# Computed formation energy and lattice parameter a across crystals of space group P-3m1 that contain nitrogen

The table below lists the calculated formation energy and lattice parameter a of 12 crystals of space group P-3m1 that contain nitrogen. All values were obtained with TPSS in VASP.

```
crystal   formation energy (eV/atom)  a (Å)
WMoN2                        −0.3285  2.852
CrMoN2                       −0.4553  2.790
ZrMoN2                       −0.9014  2.963
TaNb2CN2                     −0.9073  3.133
Nb2VCN2                      −0.9077  3.079
HfMoN2                       −0.9192  2.951
Hf2SiN4                      −0.9695  3.519
Li6Br3N                      −1.1510  3.783
Li6NCl3                      −1.2883  3.635
Hf2TeN2                      −1.4934  3.659
Zr2NbN3                      −1.5576  3.222
Zr2HfN3                      −1.8628  3.227
```

- The largest lattice parameter a in the table belongs to Li6Br3N, at 3.783 Å, and the smallest to CrMoN2, at 2.790 Å.
- There is a general tendency for the lattice parameter a to be smaller in crystals whose formation energy is higher.
- An exception is found in Li6Br3N and Zr2HfN3. The formation energy is −1.1510 eV/atom for Li6Br3N and −1.8628 eV/atom for Zr2HfN3, so Li6Br3N has the higher formation energy, while its lattice parameter a, 3.783 Å, is larger than that of Zr2HfN3, 3.227 Å.
- The 4 crystals that contain molybdenum have a mean lattice parameter a of 2.889 Å, the others one of 3.407 Å.